For 10 films that contain aluminium I calculated the density of states near the Fermi level, work function and mean nearest-neighbour distance with PBEsol, using VASP 6.6.1. The results are in the table.

| crystal | crystal structure | film | DOS within 0.2 eV of the Fermi level (states/eV per atom) | work function (eV) | mean nearest-neighbour distance (Å) |
|---|---|---|---|---|---|
| TiAlNi2(110) | – | 8 Å, Ti at the surface | 0.6 | 4.2 | 2.456 |
| AlCo2Ir(010) | Immm | 4.1 Å | 1.1 | 4.9 | 2.410 |
| Sc3Ta3AlGa3In2(110) | – | 7 Å, In at the surface | 0.9 | 4.2 | 2.735 |
| Al2CoNi(100) | Pmma | 4.0 Å | 0.8 | 4.8 | 2.445 |
| Al2Pt(111) | antifluorite | 6.8 Å | 0.5 | 4.2 | 2.493 |
| Al4CuPt(101) | P4/mmm | 13.4 Å | 0.4 | 4.3 | 2.484 |
| AlIr2Si2(10-10) | P-3m1 | 10.7 Å | 0.4 | 5.0 | 2.382 |
| Ti2AlCu(110) | Pmmm | 6.9 Å | 1.1 | 4.4 | 2.632 |
| AlAg(11-20) | WC type | 5.8 Å | 0.3 | 4.1 | 2.646 |
| Al5Ni(001) | P2/m | 6.6 Å | 0.5 | 4.1 | 2.649 |

The work function and the mean nearest-neighbour distance tended to move in opposite directions: where the work function was larger, the mean nearest-neighbour distance was mostly smaller. This did not hold for Ti2AlCu(110) compared with TiAlNi2(110). With a larger work function of 4.4 eV against 4.2 eV, Ti2AlCu(110) still had a larger mean nearest-neighbour distance, 2.632 Å against 2.456 Å. The smallest mean nearest-neighbour distance belonged to AlIr2Si2(10-10) (2.382 Å) and the largest mean nearest-neighbour distance to Sc3Ta3AlGa3In2(110) (2.735 Å).